**On the formation energy and volume per atom of crystals that contain tungsten**

Listed below are the formation energy and volume per atom of 12 crystals that contain tungsten, each of them calculated at the MACE-MPA-0 level with MACE 0.3.16.

| crystal | formation energy (eV/atom) | volume per atom (Å³) |
|---|---|---|
| Hf3W2Si3 (P6_3/mcm) | -0.6071 | 16.4 |
| Fe3WSb4 (P2/m) | 0.2197 | 18.7 |
| NiWGe (P4/nmm) | 0.0189 | 13.4 |
| Ti3WSi2Ge2 (Pmmm) | -0.2821 | 15.4 |
| Nb2W (Fmmm) | -0.0033 | 17.4 |
| WMo (Cmme) | -0.0060 | 15.9 |
| HfWTe2Se2 (P2/m) | -0.5387 | 25.9 |
| HfWSi4 (Amm2) | -0.2294 | 15.0 |
| TiTaAl9W (Fmm2) | -0.3121 | 15.0 |
| TaNi3CuW (R3m) | -0.0324 | 12.7 |
| KW3 (Fm-3m) | 1.7484 | 17.9 |
| WB (I4_1/amd) | -0.3851 | 10.5 |

In this table, the formation energy and the volume per atom do not appear to be related in any clear way. The mean formation energy is -0.4584 eV/atom among the 3 crystals that contain hafnium and 0.1073 eV/atom among those that do not. Of all the crystals listed, KW3 shows the highest formation energy (1.7484 eV/atom), while the lowest formation energy belongs to Hf3W2Si3 (-0.6071 eV/atom).